Effective hole mass and minimum direct gap of crystals that contain indium: calculated values

The effective hole mass and minimum direct gap of 6 crystals that contain indium are given below. These values come from calculations with revPBE in GPAW. The geometries used here come from an earlier relaxation with PBE.

```
crystal    structure  hole mass (mₑ)  minimum direct gap (eV)
Al5InP6           Cm            0.41                     1.96
In2Te5          I4/m            0.48                     1.14
AlGaInP3        P3m1            0.24                     1.12
YAlIn2N4          Cm            1.46                     1.01
ScInCu2O4      P-3m1            2.81                     0.95
AlGaIn2N4         Cm            0.27                     0.77
```

Sorting by the minimum direct gap does not put the effective hole mass in any clear order. The two quantities appear unrelated here.